Band gaps of crystals of space group P6_3/mmc

Calculations with HSE06@PBE in GPAW gave band gaps for 14 crystals of space group P6_3/mmc. The results are listed below. Before these calculations, the structures had been relaxed with PBEsol. The column for mean atomic mass is not a result of the calculations. It is taken from the formula.

| crystal | mean atomic mass (u) | band gap (eV) |
|---|---|---|
| LiInC | 44.6 | 0.901 |
| BaLiBi | 117.8 | 0.938 |
| Li3Sb | 35.6 | 0.947 |
| AlAuO2 | 64.0 | 1.571 |
| WN2 | 70.6 | 1.947 |
| Ca3ReH7 | 28.5 | 2.417 |
| Zn2In2O5 | 48.9 | 2.512 |
| KLaO2 | 52.5 | 2.549 |
| CsInO2 | 69.9 | 3.592 |
| CsO | 74.5 | 3.596 |
| AlInO3 | 38.0 | 3.990 |
| Zn2Al2O5 | 29.4 | 4.045 |
| CsMgBr3 | 79.4 | 5.406 |
| NaF | 21.0 | 7.771 |

In this table, the mean atomic mass does not follow the band gap in any clear way. NaF has the largest band gap in the table, 7.771 eV. The smallest band gap belongs to LiInC, with 0.901 eV.